**Results for crystals that contain germanium: volume per atom and band gap**

The table lists the volume per atom and band gap of 10 crystals that contain germanium, which we calculate with r2SCAN+rVV10 in the unnamed plane-wave code.

| crystal | structure | volume per atom (Å³) | band gap (eV) |
|---|---|---|---|
| La2GeI2 | C2/m | 37.5 | 0.6 |
| GeSe2 | P6_222 | 34.1 | 0.5 |
| GeSnTe | P2_1/m | 31.5 | 0.0 |
| Sc2Ge2Te5 | P-3m1 | 28.5 | 0.8 |
| GeBiSb3Se7 | P3m1 | 26.6 | 0.3 |
| Ga2GeSb2Se7 | P3m1 | 24.0 | 0.2 |
| GeSn5C4 | R3m | 18.0 | 0.0 |
| HfTiSi2Ge2 | F222 | 15.8 | 0.0 |
| Si2GeC | Pmm2 | 15.4 | 0.0 |
| NiRuGe | P4/nmm | 13.0 | 0.0 |

- NiRuGe gives the smallest volume per atom we find in this table, 13.0 Å³, while La2GeI2 gives the largest volume per atom, 37.5 Å³.
- The band gap tends to rise with the volume per atom: where the volume per atom is larger, the band gap is mostly larger too.
- GeSnTe and Ga2GeSb2Se7 go against this tendency: GeSnTe has the larger volume per atom (31.5 Å³ against 24.0 Å³), yet its band gap is smaller, 0.0 eV against 0.2 eV.